## Calculated mean nearest-neighbour distance and formation energy for crystals that contain cobalt

The table below lists the mean nearest-neighbour distance and formation energy of 8 crystals that contain cobalt, calculated with SevenNet-0 in SevenNet.

```json
[
  {"crystal": "Al4CoNiPt2", "structure": "Pm", "mean nearest-neighbour distance (Å)": 2.48, "formation energy (eV/atom)": -0.76},
  {"crystal": "Ti2CoNi2Si4", "structure": "P3m1", "mean nearest-neighbour distance (Å)": 2.36, "formation energy (eV/atom)": -0.63},
  {"crystal": "MnCoB2", "structure": "Pmc2_1", "mean nearest-neighbour distance (Å)": 1.95, "formation energy (eV/atom)": -0.44},
  {"crystal": "CoRuSi4", "structure": "P4/mmm", "mean nearest-neighbour distance (Å)": 2.35, "formation energy (eV/atom)": -0.43},
  {"crystal": "CoGe", "structure": "C2/m", "mean nearest-neighbour distance (Å)": 2.40, "formation energy (eV/atom)": -0.27},
  {"crystal": "Co3Ni3Mo2", "structure": "P4mm", "mean nearest-neighbour distance (Å)": 2.53, "formation energy (eV/atom)": -0.13},
  {"crystal": "MnCoSn4", "structure": "I422", "mean nearest-neighbour distance (Å)": 2.77, "formation energy (eV/atom)": -0.04},
  {"crystal": "CoNiPt4Ru2", "structure": "R-3m", "mean nearest-neighbour distance (Å)": 2.62, "formation energy (eV/atom)": 0.10}
]
```

The formation energy ranges from -0.76 eV/atom for Al4CoNiPt2 up to 0.10 eV/atom for CoNiPt4Ru2. The formation energy mostly rises along with the mean nearest-neighbour distance. Al4CoNiPt2 and CoRuSi4 go against this: Al4CoNiPt2 has a mean nearest-neighbour distance of 2.48 Å and CoRuSi4 one of 2.35 Å, but the formation energy is -0.76 eV/atom for Al4CoNiPt2 and -0.43 eV/atom for CoRuSi4, so that of Al4CoNiPt2 is lower.